Volume per atom and formation energy for a set of crystals that contain sulfur

In the table below, 10 crystals that contain sulfur are listed together with their volume per atom and formation energy, which were calculated with PBE+D3 using SIESTA 5.4.2.

| crystal | structure | volume per atom (Å³) | formation energy (eV/atom) |
|---|---|---|---|
| Zn7Se2S5 | I-4m2 | 20.9 | -0.747 |
| Na6AsPS8 | P-4 | 21.5 | -1.007 |
| Ba3In2S3O3 | Imm2 | 23.8 | -1.903 |
| Ga2SeS | P-6m2 | 23.9 | -0.682 |
| In3Sb3SeS8 | Cm | 24.1 | -0.532 |
| ZnHg4S5 | I-4m2 | 24.8 | -0.369 |
| Cd7Se2S5 | I-4m2 | 26.5 | -0.692 |
| Hg7Se2S5 | I-4m2 | 27.3 | -0.308 |
| CdHgSeS | R3m | 27.7 | -0.472 |
| Sb4Se3SI4 | Pm | 32.1 | -0.545 |

A higher formation energy tends to go with a larger volume per atom in this table. ZnHg4S5 and Sb4Se3SI4 run against this tendency. Although ZnHg4S5 has the higher formation energy (-0.369 eV/atom, compared with -0.545 eV/atom for Sb4Se3SI4), its volume per atom of 24.8 Å³ is smaller than the 32.1 Å³ of Sb4Se3SI4. Hg7Se2S5 is found to have the highest formation energy in the table (-0.308 eV/atom), while Ba3In2S3O3 has the lowest (-1.903 eV/atom). Along Zn7Se2S5 -0.747 eV/atom, Cd7Se2S5 -0.692 eV/atom, Hg7Se2S5 -0.308 eV/atom, where only one element moves down its group, each step is accompanied by a rise in the formation energy. Calculations of this kind do not show whether all of these crystals can be made, and some of them exist only on paper.